I ran PBE calculations in GPAW for 15 crystals of two elements, and the table gives their volume per atom and formation energy.

```
crystal   structure  volume per atom (Å³)  formation energy (eV/atom)
MoB2       P6_3/mmc                  9.18                      -0.446
ScN       rock salt                 11.44                      -1.917
GaF3           R-3c                 12.50                      -2.573
CoPt         P4/mmm                 13.54                      -0.077
PtRe           Pmma                 15.06                      -0.046
TiPt3    Cu3Au type                 15.38                      -0.840
RhGe           Pnma                 15.53                      -0.537
Mg2Ni        P6_222                 17.13                      -0.175
ZrGe           Cmcm                 18.90                      -0.811
PtS        P4_2/mmc                 19.10                      -0.422
Si3Ge            Cc                 19.29                       0.172
TiAl2      fluorite                 19.96                       0.243
CdAg2      P6_3/mmc                 20.00                       0.034
Si5Sn3         P3m1                 25.59                       0.204
Ge2Pb         P-3m1                 30.04                       0.184
```

At the top of the formation energy range is TiAl2 with 0.243 eV/atom, and at the bottom is GaF3 with -2.573 eV/atom. Crystals with a larger volume per atom mostly have a higher formation energy as well. An exception to this is ZrGe. Its volume per atom (18.90 Å³) is larger than that of CoPt (13.54 Å³), yet its formation energy (-0.811 eV/atom) is lower than the -0.077 eV/atom of CoPt.